## Minimum direct gaps in crystals that contain sodium

This table gives calculated minimum direct gaps of 7 crystals that contain sodium. The calculations were done with HSE03 in VASP 6.6.1. Structure relaxation had been done beforehand with r2SCAN. Mean atomic masses are taken from the formulas, not from the calculations.

```
crystal              minimum direct gap (eV)  mean atomic mass (u)
NaHf2BiO6 (Fm-3m)                      1.955                  68.5
Na3ScBr4F2 (I4/mmm)                    4.805                  47.2
NaTi2BiO6 (Fm-3m)                      2.789                  42.4
Rb2NaTi2AgO6 (C2)                      3.754                  41.1
NaSbO3 (P4/mbm)                        2.884                  38.5
NaLaTi2O6 (P4/mmm)                     3.360                  35.4
Na2S (antifluorite)                    3.305                  26.0
```

The minimum direct gap ranges from 1.955 eV for NaHf2BiO6 to 4.805 eV for Na3ScBr4F2. The table shows no clear relation between minimum direct gap and mean atomic mass.